Listed here are 8 crystals that contain indium with their bulk modulus and longitudinal speed of sound, each obtained from a PET-MAD-S 1.6 calculation in UPET.

\begin{tabular}{lrr}
\hline
crystal & bulk modulus (GPa) & longitudinal speed of sound (km/s) \\
\hline
AlIn2F9 (P-3m1) & 108.2 & 6.6 \\
Ga3In2AuSb6 (P3m1) & 48.1 & 3.5 \\
YScIn2N4 (P3m1) & 115.5 & 5.5 \\
LaIn2Sn (P4/mmm) & 42.3 & 3.2 \\
GaIn2BiP2 (P3m1) & 55.6 & 4.0 \\
Sc3InN4 (Pm-3m) & 196.9 & 8.5 \\
Y2GaIn2As (Amm2) & 47.5 & 3.3 \\
Ca2InAgSe4 (I-42m) & 38.9 & 3.3 \\
\hline
\end{tabular}

Crystals with a higher bulk modulus mostly have a higher longitudinal speed of sound as well, though not in every case. The trend does not hold for YScIn2N4 and AlIn2F9. Although YScIn2N4 has the higher bulk modulus (115.5 GPa against 108.2 GPa), its longitudinal speed of sound is lower: 5.5 km/s against 6.6 km/s. Among these crystals, Sc3InN4 has the highest bulk modulus (196.9 GPa) and Ca2InAgSe4 the lowest (38.9 GPa). For the rest of the table the mean bulk modulus is 100.4 GPa, whereas the 3 crystals that contain gallium average 50.4 GPa.